7 crystals that contain iron were calculated with PBE in the unnamed plane-wave code. The table gives their degree of spin polarisation near the Fermi level, net spin moment per atom and density.

```
crystal     structure  degree of spin polarisation (%)  net moment per atom (μB)  density (g/cm³)
Fe4Ni3           R-3m                             58.7                       1.7            8.272
Fe3Ge      Cu3Au type                             53.7                       1.6            8.288
FeNi2          I4/mmm                             57.2                       1.3            8.585
FeN         rock salt                             50.6                       1.1            6.927
CrFeAs          P-62m                             26.3                       0.7            7.806
FeNiB2          I-4m2                             36.7                       0.3            7.045
Sr2HfFeO6       Fm-3m                            100.0                       0.2            6.781
```

FeNi2 has the highest density in the table, 8.585 g/cm³, and Sr2HfFeO6 the lowest, 6.781 g/cm³. The density and the net spin moment per atom tend to increase together across the table. FeNi2 and Fe4Ni3 go against this: FeNi2 has the higher density (8.585 g/cm³ against 8.272 g/cm³), yet its net spin moment per atom is smaller, 1.3 μB against 1.7 μB.